For 15 crystals of space group P3_1, the net spin moment per atom and lattice parameter a were computed with PBE+U using VASP 6.6.1, and the results are given in the table. Unlike the other columns, the mean atomic mass is derived from the formula rather than from the calculations.

```
crystal   net moment per atom (μB)  mean atomic mass (u)  a (Å)
Li2VOF5                      0.000                    20   4.96
FeCu2OF5                     0.333                    33   5.09
VMnO2F4                      0.500                    27   5.22
VCoO2F4                      0.167                    27   5.31
VFeOF5                       0.250                    27   5.32
VCoOF5                       0.375                    28   5.32
VFeO2F4                      0.208                    27   5.32
VMnOF5                       0.625                    27   5.46
VAg2OF5                      0.000                    42   5.57
VGeCO5                       0.125                    27   6.75
GdGeBO5                      0.875                    40   6.91
LaMnBO5                      0.375                    36   7.06
LaCrBO5                      0.250                    35   7.12
LaMnAlO5                     0.375                    38   7.27
VPbBO5                       0.000                    44   7.36
```

For the crystals listed, the mean atomic mass varies without any clear dependence on the net spin moment per atom. Averaged over the 4 crystals that contain manganese, the net spin moment per atom is 0.469 μB. The remaining crystals give a mean of 0.235 μB.